We ran HSE06 in the unnamed plane-wave code on 7 single layers. What came out is the electron affinity, ionisation energy and band gap you see in the table. Before these runs, the structures had already been relaxed, using PBE+D3(BJ).

<table>
<tr><th>crystal</th><th>electron affinity (eV)</th><th>ionisation energy (eV)</th><th>band gap (eV)</th></tr>
<tr><td>Sb2Te3</td><td>3.994</td><td>5.054</td><td>1.060</td></tr>
<tr><td>Sb2Te2Se</td><td>4.096</td><td>5.108</td><td>1.012</td></tr>
<tr><td>WMoS4</td><td>3.920</td><td>6.245</td><td>2.325</td></tr>
<tr><td>Y2Te2Se</td><td>4.850</td><td>6.254</td><td>1.405</td></tr>
<tr><td>InSe</td><td>4.058</td><td>6.549</td><td>2.491</td></tr>
<tr><td>ZrSnS4</td><td>6.134</td><td>7.237</td><td>1.103</td></tr>
<tr><td>Zr2TiSnN4Cl4</td><td>4.865</td><td>7.335</td><td>2.470</td></tr>
</table>

The electron affinity runs from 3.920 eV for WMoS4 up to 6.134 eV for ZrSnS4. Put the ionisation energy next to the electron affinity. Mostly, when one goes up, so does the other. Here's an exception. The ionisation energy of WMoS4, 6.245 eV, is higher than the 5.054 eV of Sb2Te3. Even so, the electron affinity of WMoS4 is smaller: 3.920 eV, where Sb2Te3 has 3.994 eV. Here's a pair worth a look. Ionisation energy: 6.245 eV for WMoS4, 6.254 eV for Y2Te2Se. Close. Electron affinity: 3.920 eV and 4.850 eV. Not close.